## Formation energy and maximum atomic spin moment of crystals of space group Pm

For 17 crystals of space group Pm, formation energy and maximum atomic spin moment were calculated with PBE using VASP. The results are listed below. Mean atomic mass comes directly from the chemical formula, not from the calculations.

```
crystal       formation energy (eV/atom)  mean atomic mass (u)  max. spin moment of an atom (μB)
Al3Ga3Ni10                        −0.471                 54.82                              0.00
Co7NiP4                           −0.545                 49.59                              0.01
Hf4V2C3N3                         −1.148                 74.49                              0.29
HfV3Si3Ge                         −0.388                 61.03                              0.58
AlGa2InCu2O8                      −1.517                 38.31                              0.59
FeCo3Ni2P4                        −0.516                 47.39                              0.66
HfTi2VO8                          −2.966                 37.76                              0.90
Fe3NiSb7As                        −0.089                 96.12                              0.95
CrFeCoMo3B4                       −0.418                 49.79                              1.75
Co10AgPd3                          0.134                 72.60                              1.80
Mn3Mo3B4                          −0.438                 49.59                              1.89
Mn2FeAs3                          −0.235                 65.08                              2.22
Mn2CrAs3                          −0.232                 64.44                              2.24
Lu2Cr12As7                        −0.251                 71.35                              2.82
Cr2Cu9Sb3                          0.140                 74.37                              3.12
Mn2Rh2Pb3Sb                        0.020                132.38                              3.55
Mn2Rh2Bi3Sb                       −0.076                133.05                              3.72
```

In most pairs of crystals, the one with the larger maximum atomic spin moment also has the higher formation energy. The tendency does not hold for HfTi2VO8 and Al3Ga3Ni10. With maximum atomic spin moment values of 0.90 μB and 0.00 μB, the formation energy of HfTi2VO8 is lower: −2.966 eV/atom against −0.471 eV/atom. Mean maximum atomic spin moment is 2.83 μB for the 4 crystals that contain antimony and 1.21 μB for the rest. Values of maximum atomic spin moment range from 0.00 μB for Al3Ga3Ni10 to 3.72 μB for Mn2Rh2Bi3Sb.